Below are change in volume per atom and distance to the site's neighbours for 17 point defects in crystals that contain scandium. They come from calculations with r2SCAN, carried out in the unnamed plane-wave code.

```
crystal    crystal structure                      defect  change in volume (%)  mean distance to neighbours (Å)
Mg2Sc6O                Fm-3m  Ni-doped, cell of 36 atoms                  -2.1                           3.0900
Y2ScInN4               I-4m2  Ti-doped, cell of 32 atoms                  -1.5                           2.2202
ScIn3S6                   R3  Ga-doped, cell of 40 atoms                  -1.1                           2.5326
Sc2AlGaO6                 Cm                      25% Mg                  -1.1                           1.9614
ScNbO4                  P2/c   V-doped, cell of 48 atoms                  -1.1                           1.9242
YScIn2N4                R-3m  Mg-doped, cell of 32 atoms                  -0.2                           2.3109
ScTaPb2O6               Amm2  In-doped, cell of 30 atoms                  -0.1                           2.2279
Sc2AlN3               P4/mmm   O-doped, cell of 48 atoms                  -0.1                           2.2395
ScAlN2                 P-3m1  Hf-doped, cell of 48 atoms                   0.2                           2.1784
Sc3In2N5                C2/m                    12.5% Cd                   0.2                           2.3741
ScAlInN3               P-3m1  Hf-doped, cell of 48 atoms                   0.3                           2.2102
Y2Sc4O9                   R3                     5.56% N                   0.5                           2.3579
ScRu               CsCl type                    12.5% Zr                   0.7                           2.7617
Sc2GaInN4               R-3m  Sn-doped, cell of 32 atoms                   1.6                           2.2115
Sc5N4                   R-3m                     6.25% P                   3.2                           2.4257
ScInN2                P4/mmm   S-doped, cell of 32 atoms                   3.5                           2.4903
Sc5InN6                 P2/m   S-doped, cell of 24 atoms                   4.3                           2.4545
```

Of all entries, S-doped Sc5InN6 shows the largest change in volume per atom (4.3 %) and Ni-doped Mg2Sc6O the smallest (-2.1 %). Sorting by change in volume per atom does not bring the distances to the site's neighbours into any recognisable order. Averaged over the 10 crystals that contain nitrogen, the change in volume per atom is 1.1 %. For the rest it is -0.6 %.